Gap between filled and empty levels and maximum atomic spin moment, point defects in crystals that contain gallium

Listed below are 8 point defects in crystals that contain gallium. Their gap between filled and empty levels and maximum atomic spin moment were calculated in SIESTA with PBE+D3(BJ). Geometries come from a relaxation with PBEsol.

```json
[
  {"crystal": "GaNO4", "crystal structure": "I-4", "defect": "Cd-doped, cell of 24 atoms", "gap between filled and empty levels (eV)": 0.090, "max. spin moment of an atom (μB)": 0.1},
  {"crystal": "Ga2AsN", "crystal structure": "P-4m2", "defect": "N interstitial, cell of 33 atoms", "gap between filled and empty levels (eV)": 0.000, "max. spin moment of an atom (μB)": 0.3},
  {"crystal": "GaInO3", "crystal structure": "P6_3/mmc", "defect": "In vacancy, cell of 29 atoms", "gap between filled and empty levels (eV)": 0.000, "max. spin moment of an atom (μB)": 0.3},
  {"crystal": "AlGa2N3", "crystal structure": "I-4m2", "defect": "Ge-doped, cell of 30 atoms", "gap between filled and empty levels (eV)": 0.000, "max. spin moment of an atom (μB)": 0.3},
  {"crystal": "MgAlGaO4", "crystal structure": "Imma", "defect": "Mg vacancy, cell of 27 atoms", "gap between filled and empty levels (eV)": 0.091, "max. spin moment of an atom (μB)": 0.5},
  {"crystal": "MgGa2O4", "crystal structure": "spinel", "defect": "Mg vacancy, cell of 27 atoms", "gap between filled and empty levels (eV)": 0.193, "max. spin moment of an atom (μB)": 0.5},
  {"crystal": "AlGa5N6", "crystal structure": "Cm", "defect": "Ga vacancy (site 2 of 5), cell of 35 atoms", "gap between filled and empty levels (eV)": 0.226, "max. spin moment of an atom (μB)": 0.5},
  {"crystal": "Al2GaInO6", "crystal structure": "R3", "defect": "16.7% N", "gap between filled and empty levels (eV)": 0.369, "max. spin moment of an atom (μB)": 0.6}
]
```

On the whole, the larger the maximum atomic spin moment, the larger the gap between filled and empty levels. The N interstitial in Ga2AsN and Cd-doped GaNO4 go against this. The N interstitial in Ga2AsN has the larger maximum atomic spin moment (0.3 μB against 0.1 μB) but a smaller gap between filled and empty levels (0.000 eV against 0.090 eV).